# Change in volume per atom, maximum gap near the Fermi level and maximum atomic spin moment for a set of lead-doped crystals

The change in volume per atom, maximum gap near the Fermi level and maximum atomic spin moment given here for 13 lead-doped crystals came from PBEsol calculations run in VASP 6.6.1.

```
crystal,crystal structure,defect,change in volume (%),max. gap near the Fermi level (eV),max. spin moment of an atom (μB)
CrCuS2,R3m,"Pb-doped, cell of 28 atoms",4.0,0.27,2.8
AlGaO3,R3c,"Pb-doped, cell of 40 atoms",5.0,1.98,0.2
LiAlS2,R3m,"Pb-doped, cell of 28 atoms",3.7,1.69,0.2
LiCSN,P6_3mc,"Pb-doped, cell of 32 atoms",7.0,2.47,0.2
AlInO3,R32,"Pb-doped, cell of 40 atoms",1.5,1.23,0.2
Na2MgC2O6,R-3,"Pb-doped, cell of 44 atoms",3.4,2.66,0.2
LuAgO2,R-3m,"Pb-doped, cell of 28 atoms",1.3,1.67,0.2
K2Al2Sb2O7,P-3m1,"Pb-doped, cell of 26 atoms",1.6,2.76,0.2
LiAlO2,P3m1,"Pb-doped, cell of 36 atoms",7.1,3.31,0.2
GaAlN2,P3m1,"Pb-doped, cell of 36 atoms",3.4,1.50,0.2
GaAl3N4,P-42m,"Pb-doped, −3% biaxial strain in the (001) plane, cell of 32 atoms",2.3,1.95,0.1
AlN,R3m,"Pb-doped, +2.25% biaxial strain in the (111) plane, cell of 32 atoms",1.8,2.12,0.1
ScAl2GaN4,P-42m,"Pb-doped, cell of 32 atoms",3.9,1.57,0.1
```

Across these crystals, the change in volume per atom and the maximum gap near the Fermi level varied without any clear relation to each other. The 3 crystals that contain lithium had a mean maximum gap near the Fermi level of 2.49 eV, the others one of 1.77 eV.